Calculated formation energies of crystals that contain tin

PBEsol calculations in VASP 6.6.1 give the formation energies of the 11 crystals that contain tin listed here. Unlike the other columns, the mean atomic mass comes from the formula alone.

```
crystal,structure,formation energy (eV/atom),mean atomic mass (u)
AgAu4PdSn2,R3m,-0.13,155
Sn2Bi2Te5,Cm,-0.20,144
SrSn4,Cmcm,-0.39,112
InAg6Sn,P4/mmm,-0.04,110
ZrSnSe2S2,Cc,-0.87,72
ZrSnSe2S2,Cmmm,-0.77,72
Na4ZrSnSe6,P1,-0.98,65
GeSnN2,I-42d,0.20,55
Sr2RuSnO6,P4/mcc,-2.08,49
V2MoSnO8,Immm,-2.11,37
Li8GeSnO8,Amm2,-1.99,21
```

GeSnN2 has the highest formation energy, 0.20 eV/atom, and V2MoSnO8 the lowest, -2.11 eV/atom. As a rule, where the mean atomic mass is higher, the formation energy is higher too. SrSn4 and GeSnN2 run against this: SrSn4 has the higher mean atomic mass (112 u against 55 u), yet its formation energy is lower (-0.39 eV/atom against 0.20 eV/atom). Averaged over the 3 crystals that contain oxygen, the formation energy is -2.06 eV/atom, against -0.40 eV/atom for the others. Calculations of this kind do not show whether all these crystals can be made. Some exist only on paper.